What follows are 17 point defects in crystals that contain sulfur with their defect formation energy and maximum gap near the Fermi level. Every value comes from our own PBE calculations in CP2K.

```
crystal,crystal structure,defect,defect formation energy (eV),max. gap near the Fermi level (eV)
PtS,P4_2/mmc,"S-on-Pt antisite, −0.75% biaxial strain in the (001) plane, cell of 32 atoms",0.655,0.3
Zn4TeSeS2,R3m,"S vacancy (site 2 of 2), cell of 31 atoms",3.492,0.5
HfSn2Se2S4,–,"Sn vacancy (next to 3 S and 3 Se), sheet, cell of 26 atoms",2.081,0.5
PdPtS4,–,"Pt vacancy, sheet, cell of 35 atoms",4.570,0.5
Ge4Te3S,Pm,"Ge vacancy (site 3 of 4), cell of 31 atoms",0.817,0.6
In2CS,R3m,"C vacancy, cell of 27 atoms",-0.867,0.8
BaPt2S3,P4_12_12,"Ba vacancy, cell of 23 atoms",5.346,0.9
CrAuS2,R-3m,"Au vacancy, cell of 27 atoms",0.626,0.9
CdZnS2,Pm,"Zn-on-S antisite (site 5 of 6), cell of 24 atoms",3.988,1.0
NbReWS6,–,"S vacancy (next to 2 Nb and 1 W), sheet, cell of 26 atoms",2.812,1.0
ScAgS2,R3m,"S vacancy (4-fold site), cell of 27 atoms",2.797,1.2
Ge2SeS,–,"Ge vacancy (next to 2 S and 1 Se), sheet, cell of 31 atoms",1.190,1.2
Ga2Se2S,P1,"S vacancy (site 2 of 2), cell of 29 atoms",2.558,1.3
Zn4SeS3,P3m1,"S-on-Se antisite, cell of 32 atoms",-0.320,1.6
LiAuS,Fddd,"Au vacancy, cell of 23 atoms",1.133,1.9
KInS2,R-3m,"K vacancy, cell of 27 atoms",3.019,1.9
KNaH2S2,Pm,"K interstitial, cell of 37 atoms",0.781,2.9
```

No crystal in the table has a maximum gap near the Fermi level above that of the K interstitial in KNaH2S2 (2.9 eV) or below that of the S-on-Pt antisite in PtS (0.3 eV). Do not look for a trend between the defect formation energy and the maximum gap near the Fermi level here, because the table does not show one. Split the table in two: the 3 crystals that contain platinum average 0.6 eV in maximum gap near the Fermi level, and the rest average 1.2 eV. Defects are neutral throughout, and each energy is for atoms exchanged with the pure elements.